The table below lists the electronic permittivity, band gap and density of 8 crystals that contain barium, all calculated with r2SCAN in the unnamed code.

| crystal | electronic relative permittivity | band gap (eV) | density (g/cm³) |
|---|---|---|---|
| BaSnO3 (cubic perovskite) | 4.350 | 1.6 | 7.16 |
| BaTiO3 (P4mm) | 5.460 | 2.2 | 5.97 |
| BaTiO3 (Amm2) | 5.295 | 2.7 | 5.95 |
| Ba2ZrTiO6 (Fm-3m) | 5.129 | 2.8 | 6.16 |
| BaTiO3 (R3m) | 5.246 | 2.9 | 5.95 |
| Ba2HfTiO6 (Fm-3m) | 5.039 | 2.9 | 7.29 |
| Ba2TiSnO6 (Fm-3m) | 4.869 | 3.4 | 6.66 |
| BaZrO3 (cubic perovskite) | 4.483 | 3.7 | 6.18 |

There is a general tendency for the density to be lower where the electronic permittivity is higher, with some exceptions. The trend breaks for Ba2HfTiO6 relative to BaZrO3, where a higher electronic permittivity (5.039 rather than 4.483) comes with a density that is higher, namely 7.29 g/cm³ rather than 6.18 g/cm³. Calculations like these do not tell us whether all of these crystals can actually be made, and some of them exist only on paper.